For 6 crystals of space group Pnma that contain oxygen, the longitudinal speed of sound, formation energy, Poisson's ratio and maximum zone-centre phonon frequency without LO shift were calculated with PBEsol, using VASP, and are collected in the table.

| crystal | longitudinal speed of sound (km/s) | formation energy (eV/atom) | Poisson's ratio | max. phonon at Γ, no LO shift (cm⁻¹) |
|---|---|---|---|---|
| ZnSiO3 | 9.0 | −2.18 | 0.265 | 816 |
| MgGeO3 | 8.2 | −2.18 | 0.255 | 728 |
| LiScO2 | 7.3 | −3.02 | 0.299 | 683 |
| SrZrO3 | 7.1 | −3.42 | 0.270 | 777 |
| YGaO3 | 7.0 | −2.85 | 0.304 | 650 |
| LiClO3 | 3.6 | −0.79 | 0.271 | 965 |

The Poisson's ratio ranges from 0.255 for MgGeO3 to 0.304 for YGaO3. Where the longitudinal speed of sound is higher, the Poisson's ratio is usually lower. Not all crystals follow this pattern. For ZnSiO3, the longitudinal speed of sound is 9.0 km/s and thus higher than the 8.2 km/s of MgGeO3, while the Poisson's ratio of ZnSiO3 (0.265) is higher than that of MgGeO3 (0.255).